**Band gaps across crystals that contain nitrogen**

We ran rVV10 calculations in Quantum ESPRESSO on 10 crystals that contain nitrogen, and the table shows the resulting band gaps. Before these calculations, all structures were relaxed with PBE. The mean atomic mass in the table was not calculated but simply worked out from each formula.

```
crystal    structure  mean atomic mass (u)  band gap (eV)
NbN         wurtzite                 53.46           0.00
In3AsN2         P3m1                 74.57           0.00
Ta3Nb2VN6         Pm                 71.97           0.00
AlIn3N4        Pm-3m                 53.43           0.33
ZnSiN2          P3m1                 30.37           0.64
YSc2InN4        Cmmm                 43.71           0.80
MgZrN2          R-3m                 35.89           1.11
Mg4ZrN4        P-43m                 27.16           2.43
ZrSi4GeN8         Pm                 27.73           2.49
Si2GeN4           Cc                 26.40           3.04
```

For the 3 crystals that contain silicon, the band gap averages 2.06 eV, whereas the other crystals come to 0.67 eV on average. There is a general tendency for the mean atomic mass to be lower in crystals whose band gap is larger, with some exceptions. The tendency does not hold for YSc2InN4 and ZnSiN2. Although the band gap of YSc2InN4 is larger (0.80 eV against 0.64 eV), its mean atomic mass is higher than that of ZnSiN2 (43.71 u against 30.37 u). The calculations cannot confirm that all of these crystals can be produced, and some of them have so far existed only on paper.